Screening of films that contain silicon: minimum direct gap, ionisation energy and electron affinity

Listed below are the minimum direct gap, ionisation energy and electron affinity of 16 films that contain silicon, as obtained from calculations at the LDA level with VASP 6.6.1. The geometries were taken from an earlier relaxation with PBE.

```
crystal	crystal structure	film	minimum direct gap (eV)	ionisation energy (eV)	electron affinity (eV)
MgSiN2(010)	Pna2_1	16.2 Å	3.2	5.8	2.798
SiO2(100)	P4_32_12	7.6 Å	5.4	8.3	2.974
Si2Ge(11-20)	P3m1	3.9 Å, H-capped	2.0	5.2	3.161
SiC(110)	zinc blende	15.5 Å, H-capped	1.6	5.2	3.567
Si5Ge(100)	Imm2	5.8 Å, H-capped	1.4	4.9	3.575
Si3Sn(11-20)	R3m	6.1 Å, H-capped	1.4	5.0	3.585
Si2GeSn(11-20)	P3m1	8.2 Å, H-capped	1.6	4.9	3.608
ZrSiO4(001)	I4_1/a	5.3 Å	4.0	7.7	3.679
SiGe5(100)	I-4m2	8.1 Å, H-capped	0.9	4.6	3.730
SiGe3(10-10)	P6_3mc	7.0 Å, H-capped	1.0	4.7	3.773
SiGe2Pb(100)	Pmn2_1	4.2 Å	0.4	4.6	4.211
TiSi3C4(11-20)	P3m1	7.8 Å	0.8	5.0	4.216
Si2GeC(100)	Pmn2_1	3.4 Å	1.1	5.1	4.303
Si3GeC2(110)	C222_1	13.7 Å	0.7	4.9	4.317
ZnSiN2(11-20)	P3m1	6.2 Å	1.3	5.7	4.473
SiGeO4(010)	Cmmm	12.4 Å	2.0	8.1	6.098
```

The data suggest a general tendency: where the minimum direct gap is larger, the ionisation energy is usually higher too. Si2GeSn(11-20) and Si2GeC(100) go against this tendency. Si2GeSn(11-20) has the larger minimum direct gap of the two (1.6 eV against 1.1 eV). Yet its ionisation energy is lower: 4.9 eV against 5.1 eV. Of the crystals in the table, 3 contain oxygen. Their minimum direct gap averages 3.8 eV, against 1.3 eV for the others. The minimum direct gap ranges from 0.4 eV for SiGe2Pb(100) to 5.4 eV for SiO2(100).